**Density and volume per atom for a set of crystals that contain sulfur**

The density and volume per atom in this table were calculated for 15 crystals that contain sulfur with GFN1-xTB. The calculations were run in tblite 0.8.0. Unlike the other columns, the mean atomic mass comes from the formula alone and not from the calculations.

```
crystal     structure  mean atomic mass (u)  density (g/cm³)  volume per atom (Å³)
Ti7NbS8         P-6m2                 42.78              4.8                  14.8
NbMo2S6            Cm                 53.02              5.2                  16.9
NbMoS3         P2_1/m                 57.01              5.5                  17.2
TaMo3Se2S6       P3m1                 68.26              6.3                  18.0
NbW3S8           Cmcm                 75.08              7.4                  16.8
Zr2Se3S          P2_1                 75.24              5.6                  22.4
WMoSeS3          P3m1                 75.82              7.1                  17.7
WS2            P2_1/c                 82.65              8.0                  17.1
WS2         CdI2 type                 82.65              8.4                  16.3
W2MoSe2S4        P3m1                 83.31              7.8                  17.7
WMoSe2S2           Pm                 83.64              7.6                  18.2
W4Se3S5            Cm                 94.38              9.0                  17.4
W2Se3S             Cm                106.11              9.7                  18.2
Pt3TeSe4S          Cm                117.86             10.0                  19.6
Pt4SeS3         Pm-3m                119.43             11.4                  17.4
```

The density is highest for Pt4SeS3 and lowest for Ti7NbS8, with values of 11.4 g/cm³ and 4.8 g/cm³. As a rule, though with some exceptions, the crystals with the higher densities also have the higher mean atomic masses. Not every pair follows the pattern. For WS2 (CdI2 type) and WMoSe2S2, the densities are 8.4 g/cm³ and 7.6 g/cm³, so WS2 (CdI2 type) has the higher density, yet the mean atomic masses are 82.65 u and 83.64 u, and the mean atomic mass of WS2 (CdI2 type) is the lower one. Although its atoms are heavier, WMoSe2S2 is the less dense of the two because they take up more room, 18.2 Å³ per atom against 16.3 Å³ for WS2 (CdI2 type). Density is the mean atomic mass divided by the volume per atom, so the larger volume accounts for the result. Among the 4 crystals that contain niobium, the density averages 5.7 g/cm³, while the others average 8.3 g/cm³.